**Computed elastic constant C11 and elastic constant C12 of crystals of three elements**

The following 11 crystals of three elements were calculated with PET-OMAD-S. The program was UPET 0.3.1. The table shows their elastic constant C11 and elastic constant C12.

\begin{tabular}{lrrr}
\hline
crystal & structure & C11 (GPa) & C12 (GPa) \\
\hline
CdHgS2 & P-4m2 & 86 & 38 \\
AgPtIr3 & R3m & 502 & 191 \\
ScTi6Ta & P-6m2 & 155 & 92 \\
AlAgGe & half-Heusler & 78 & 76 \\
Al3CuPt & P3m1 & 196 & 85 \\
LaAsO4 & I4\_1/a & 170 & 195 \\
Sc2CdSe4 & I-4 & 28 & 18 \\
Ti2Al5Mo & P4/mmm & 171 & 112 \\
RbTcO4 & I4\_1/a & 29 & 17 \\
Sc3C2I & P-3m1 & 220 & 45 \\
LiTaSe3 & R-3c & 117 & 54 \\
\hline
\end{tabular}

The elastic constant C11 reaches its maximum for AgPtIr3 and its minimum for Sc2CdSe4. The two values are 502 GPa and 28 GPa. On the whole, the elastic constant C12 is higher where the elastic constant C11 is higher. This is a tendency, not a law. Not every pair follows this. Sc3C2I has an elastic constant C11 of 220 GPa, and ScTi6Ta one of 155 GPa. The elastic constant C12 of Sc3C2I is lower, however, at 45 GPa compared with 92 GPa. The crystals LaAsO4 and Ti2Al5Mo have almost equal elastic constant C11 (170 GPa and 171 GPa). Yet their elastic constant C12 is clearly different (195 GPa and 112 GPa).